Data set of crystals that contain fluorine with Poisson's ratio, elastic constant C44 and Debye temperature

Each row holds one of 14 crystals that contain fluorine, together with its Poisson's ratio, elastic constant C44 and Debye temperature. The values come from PBE calculations run in SIESTA.

```
crystal,structure,Poisson's ratio,C44 (GPa),elastic Debye temperature (K)
KZnF3,cubic perovskite,0.29,37.5,455.47
CsF,rock salt,0.30,9.4,176.23
KPdF3,cubic perovskite,0.38,12.4,290.93
MgCdNF,P3m1,0.36,21.1,290.16
LaOF,R-3m,0.30,55.1,387.97
NaF,rock salt,0.22,25.8,458.41
MgZnNF,P3m1,0.34,39.8,396.92
MgHgNF,P3m1,0.35,23.3,241.96
GaF3,R-3c,0.14,62.8,449.36
KNiF3,cubic perovskite,0.29,30.0,435.19
VNiF,R3m,0.36,28.4,304.41
SnF2,fluorite,0.40,12.2,229.24
Cs2GaTlF6,Fm-3m,0.33,10.6,206.02
NaSbF6,Fm-3m,0.35,2.6,217.57
```

The highest elastic constant C44 in the table belongs to GaF3, at 62.8 GPa, and the lowest to NaSbF6, at 2.6 GPa. Sorting by elastic constant C44 brings out a trend: the Debye temperature is mostly higher where the elastic constant C44 is higher, even if not in every case.

Against this tendency, LaOF has a higher elastic constant C44 than NaF (55.1 GPa against 25.8 GPa) but a lower Debye temperature (387.97 K against 458.41 K). A single element is replaced by the next heavier one from the same group in this series, but the elastic constant C44 neither rises nor falls throughout: MgZnNF 39.8 GPa, MgCdNF 21.1 GPa, MgHgNF 23.3 GPa.